Using SIESTA with revPBE, I obtained density, volume per atom and Fermi velocity for 11 crystals of space group P-3m1. These are listed in the table.

\begin{tabular}{lrrr}
\hline
crystal & density (g/cm³) & volume per atom (Å³) & mean Fermi velocity (×10⁵ m/s) \\
\hline
Al2Ru & 5.65 & 15.2 & 4.9 \\
Al2Cu & 4.36 & 14.9 & 10.4 \\
Al2Ni & 4.46 & 14.0 & 5.6 \\
CoCu2 & 8.64 & 11.9 & 4.1 \\
TaVC2 & 9.83 & 10.8 & 3.3 \\
VWC2 & 10.56 & 10.2 & 3.3 \\
RuMoN2 & 9.21 & 10.1 & 3.5 \\
VMoC2 & 7.03 & 10.1 & 2.9 \\
TiMoN2 & 7.11 & 10.0 & 3.6 \\
AlMoN2 & 6.63 & 9.5 & 6.3 \\
CrMoN2 & 7.89 & 9.3 & 4.3 \\
\hline
\end{tabular}

I find the highest Fermi velocity for Al2Cu (10.4 ×10⁵ m/s) and the lowest for VMoC2 (2.9 ×10⁵ m/s). On the whole, a higher Fermi velocity goes with a lower density in this table.

CoCu2 and VMoC2 are an exception. CoCu2 has the higher Fermi velocity (4.1 ×10⁵ m/s against 2.9 ×10⁵ m/s). Yet its density is higher, at 8.64 g/cm³ against 7.03 g/cm³. I separated the 4 crystals that contain aluminium from the rest. Their mean Fermi velocity is 6.8 ×10⁵ m/s, that of the rest 3.6 ×10⁵ m/s.